Band gaps across crystals that contain cadmium

For 15 crystals that contain cadmium I calculated the band gaps with HSE06, using VASP 6.6.1, and collected the results in the table below. Before these calculations, the structures had been relaxed with a different method, r2SCAN. Keep in mind that the mean atomic mass comes from the formula, not from the calculations.

| crystal | structure | band gap (eV) | mean atomic mass (u) |
|---|---|---|---|
| ZnGa4CdO8 | F-43m | 3.729 | 41.76 |
| MgCdS2 | P-4m2 | 3.178 | 50.21 |
| Mg2ZnCdS4 | C2/m | 2.316 | 44.33 |
| Mg2CdHgSeS3 | Amm2 | 2.132 | 67.10 |
| MgCd2Te3 | Imm2 | 2.058 | 105.32 |
| MgCd3Se4 | P-43m | 2.036 | 84.68 |
| MgZnCd2Se4 | R3m | 1.962 | 78.80 |
| CaCd2P2 | P-3m1 | 1.637 | 65.37 |
| MgCdS2 | P4/mmm | 1.229 | 50.21 |
| Zn3Cd2TeS4 | R3m | 0.475 | 67.68 |
| CdCu4HgSn2Te8 | Amm2 | 0.419 | 114.09 |
| Cd5Te4Se | I4/mmm | 0.000 | 115.14 |
| Cd6Te5Se | Cmmm | 0.000 | 115.95 |
| Cd2Cu4Si2Te3Se5 | Cm | 0.000 | 82.05 |
| BeCdPb2As4 | I-42m | 0.000 | 104.44 |

There is a general tendency for the mean atomic mass to be lower when the band gap is larger, but it is a tendency, not a strict rule. For MgCd2Te3 and Zn3Cd2TeS4, the band gap is 2.058 eV and 0.475 eV, and the mean atomic mass is 105.32 u and 67.68 u. Here the crystal with the larger band gap has the higher mean atomic mass, against the tendency. A further case is MgCd3Se4 against MgCdS2 (P4/mmm). With 2.036 eV against 1.229 eV, MgCd3Se4 has the larger band gap, but its mean atomic mass is higher: 84.68 u against 50.21 u.